We calculated the minimum direct gaps of 13 crystals that contain selenium with PBE. The calculations were run in FLEUR, and the results are collected in the table below. All structures were first relaxed with PBEsol. Only then were the listed properties calculated, with a different method. The mean atomic mass listed here follows from the formula alone and is not an output of the calculations.

| crystal | structure | mean atomic mass (u) | minimum direct gap (eV) |
|---|---|---|---|
| LiYSe2 | R-3m | 63 | 2.6 |
| Mg5Te3Se2 | I-4m2 | 66 | 2.1 |
| Na2Li2SeO | R3m | 26 | 1.7 |
| GeSe2 | I-42d | 77 | 1.7 |
| Zn2SeS | R3m | 60 | 1.5 |
| Cs5NaSe3 | P-62m | 103 | 1.3 |
| Ba3GeSe4 | Pm-3m | 100 | 1.3 |
| ScTlSeS | R3m | 90 | 1.2 |
| NaNbSe2 | P6_3/mmc | 68 | 1.2 |
| NaSbSe2 | R-3m | 76 | 0.9 |
| Cd4Se3S | Cm | 90 | 0.8 |
| Hg3PbTe2Se2 | Cm | 153 | 0.4 |
| Pb3SeS2 | I4/mmm | 127 | 0.3 |

As a rule, crystals with a larger minimum direct gap have a lower mean atomic mass, though the tendency is not strict. One exception is Cs5NaSe3. Its minimum direct gap is larger than that of NaSbSe2 (1.3 eV against 0.9 eV), yet its mean atomic mass is higher (103 u against 76 u). Comparing LiYSe2 with Na2Li2SeO gives one more exception: LiYSe2 has a larger minimum direct gap, 2.6 eV against 1.7 eV, yet a higher mean atomic mass, 63 u against 26 u. Of the crystals listed, LiYSe2 has the largest minimum direct gap, at 2.6 eV, and Pb3SeS2 has the smallest minimum direct gap, at 0.3 eV.